We report the elastic constant C44, elastic constant C13 and density of 8 crystals that contain selenium. Every value results from a calculation with r2SCAN+rVV10 in the unnamed plane-wave code.

```json
[
  {"crystal": "Ni2SeS", "structure": "P-6m2", "C44 (GPa)": 5, "C13 (GPa)": 105.76, "density (g/cm³)": 6.75},
  {"crystal": "InSe", "structure": "P6_3/mmc", "C44 (GPa)": 9, "C13 (GPa)": 11.93, "density (g/cm³)": 5.44},
  {"crystal": "Ga2SeS", "structure": "P-3m1", "C44 (GPa)": 10, "C13 (GPa)": 9.93, "density (g/cm³)": 4.51},
  {"crystal": "TiSnSeS3", "structure": "P3m1", "C44 (GPa)": 10, "C13 (GPa)": 11.05, "density (g/cm³)": 4.29},
  {"crystal": "ZrSeS", "structure": "P3m1", "C44 (GPa)": 10, "C13 (GPa)": 8.81, "density (g/cm³)": 4.62},
  {"crystal": "Sn3TeSeS", "structure": "P3m1", "C44 (GPa)": 20, "C13 (GPa)": 27.43, "density (g/cm³)": 5.95},
  {"crystal": "Zn2TeSe", "structure": "P3m1", "C44 (GPa)": 22, "C13 (GPa)": 32.79, "density (g/cm³)": 5.54},
  {"crystal": "GeSn2Se2S", "structure": "P3m1", "C44 (GPa)": 31, "C13 (GPa)": 27.15, "density (g/cm³)": 5.55}
]
```

A higher elastic constant C13 mostly goes with a higher density in this set. TiSnSeS3 and ZrSeS illustrate a departure: the elastic constant C13 is 11.05 GPa for TiSnSeS3 and 8.81 GPa for ZrSeS, but the density of TiSnSeS3 (4.29 g/cm³) is lower than that of ZrSeS (4.62 g/cm³). The density ranges from 4.29 g/cm³ for TiSnSeS3 to 6.75 g/cm³ for Ni2SeS.